We calculated the shear modulus, maximum zone-centre phonon frequency without LO shift and transverse speed of sound for 10 crystals that contain silver using EAM in LAMMPS 22 Jul 2025, and the results are gathered in the table.

| crystal | shear modulus (GPa) | max. phonon at Γ, no LO shift (cm⁻¹) | transverse speed of sound (km/s) |
|---|---|---|---|
| Ag2Mo5 (Fmmm) | 78 | 276.0 | 2.8 |
| Co3Ag (P-6m2) | 51 | 296.2 | 2.4 |
| Ti2Cu2Ag (R3m) | 32 | 268.8 | 2.1 |
| CoCuAg2 (C2/m) | 43 | 225.4 | 2.1 |
| CoNi3Ag4 (R3m) | 41 | 258.6 | 2.1 |
| Ni3CuAg2 (P3m1) | 33 | 278.9 | 1.9 |
| Ag2Pt3 (C2/m) | 61 | 198.3 | 1.9 |
| CoCuAg (Imm2) | 31 | 224.9 | 1.8 |
| NiAgPt2 (R-3m) | 54 | 253.4 | 1.8 |
| CoAgAu2 (C2/m) | 41 | 193.5 | 1.7 |

The highest transverse speed of sound in the table belongs to Ag2Mo5, at 2.8 km/s. At the other end, CoAgAu2 has the lowest transverse speed of sound, at 1.7 km/s. Looking down the table, you will see that a higher transverse speed of sound mostly comes with a higher maximum zone-centre phonon frequency without LO shift, although not in every case. There are exceptions, Ni3CuAg2 among them. Its maximum zone-centre phonon frequency without LO shift (278.9 cm⁻¹) is higher than that of CoCuAg2 (225.4 cm⁻¹), while its transverse speed of sound (1.9 km/s) is lower than that of CoCuAg2 (2.1 km/s). Ag2Mo5 and Ni3CuAg2 are almost equal in maximum zone-centre phonon frequency without LO shift, at 276.0 cm⁻¹ and 278.9 cm⁻¹. In transverse speed of sound they are clearly apart, at 2.8 km/s and 1.9 km/s.